## Status of the elastic constant C13 and elastic constant C12 calculations for crystals that contain cadmium

In this round I calculated elastic constant C13 and elastic constant C12 for 7 crystals that contain cadmium using VASP 6.6.1 with PBEsol, and I list the values here. The mean atomic mass in the table is not a calculated result. It follows directly from the formula of each crystal.

```
crystal           mean atomic mass (u)  C13 (GPa)  C12 (GPa)
Cd3Te2Se (P-3m1)                   112       47.6         44
Cd2PI (P3m1)                        96        9.9         37
LiCdSb (P6_3mc)                     80       19.4         45
CdSnO2 (P4/mmm)                     66       90.5        112
Zn3CdO4 (P3m1)                      47      102.8        104
CdCS3 (R-3c)                        44       40.7         53
CdSnF6 (R-3)                        43       16.8         -4
```

As far as I can see, the elastic constant C12 tends to follow the elastic constant C13: where the elastic constant C13 is higher, the elastic constant C12 is usually higher too. The trend fails for Cd3Te2Se and LiCdSb. Cd3Te2Se leads in elastic constant C13, 47.6 GPa to 19.4 GPa, and yet its elastic constant C12 of 44 GPa is lower than the 45 GPa of LiCdSb. Of the crystals in the table, CdSnO2 has the highest elastic constant C12 (112 GPa) and CdSnF6 the lowest elastic constant C12 (-4 GPa).